The calculations used r2SCAN as implemented in the unnamed code. They were carried out for 10 films that contain tellurium. The table gives the resulting work function and density of states near the Fermi level. Structures were not relaxed in this step. They had been relaxed beforehand with PBE.

| crystal | crystal structure | film | work function (eV) | DOS within 0.2 eV of the Fermi level (states/eV per atom) |
|---|---|---|---|---|
| PdTe2(10-10) | CdI2 type | 14.2 Å | 4.944 | 0.331 |
| MnTe2(001) | – | 8 Å, Mn at the surface | 5.118 | 0.371 |
| MnSn2Te6(001) | – | 8 Å, Sn at the surface | 5.113 | 0.412 |
| Mn3CdTe4(10-10) | P-3m1 | 11.0 Å | 4.936 | 0.436 |
| MnCr2Te6(001) | – | 8 Å, Cr at the surface | 5.089 | 0.459 |
| PtSn3Te8(10-10) | P-3m1 | 11.1 Å | 5.038 | 0.568 |
| La2ScTaTe2(100) | – | 9 Å, Ta at the surface | 2.938 | 0.858 |
| LaScTe(100) | – | 9 Å, Sc at the surface | 3.108 | 0.915 |
| La2ScNbTe2(100) | – | 9 Å, Nb at the surface | 2.997 | 0.981 |
| Ni3Te2(010) | P2_1/m | 7.6 Å | 4.776 | 0.981 |

Taken together, the 3 crystals that contain lanthanum average 0.918 states/eV per atom in density of states near the Fermi level. The remaining crystals average 0.508 states/eV per atom. In most pairs of crystals, the one with the larger work function has the lower density of states near the Fermi level. Ni3Te2(010) and La2ScTaTe2(100) go against this tendency. Ni3Te2(010) has the larger work function, 4.776 eV against 2.938 eV. Yet its density of states near the Fermi level is higher, 0.981 states/eV per atom against 0.858 states/eV per atom. A further exception involves MnSn2Te6(001) and PdTe2(10-10). The work function is 5.113 eV for MnSn2Te6(001) and 4.944 eV for PdTe2(10-10). So MnSn2Te6(001) has the larger work function. Its density of states near the Fermi level of 0.412 states/eV per atom is nevertheless higher than the 0.331 states/eV per atom of PdTe2(10-10).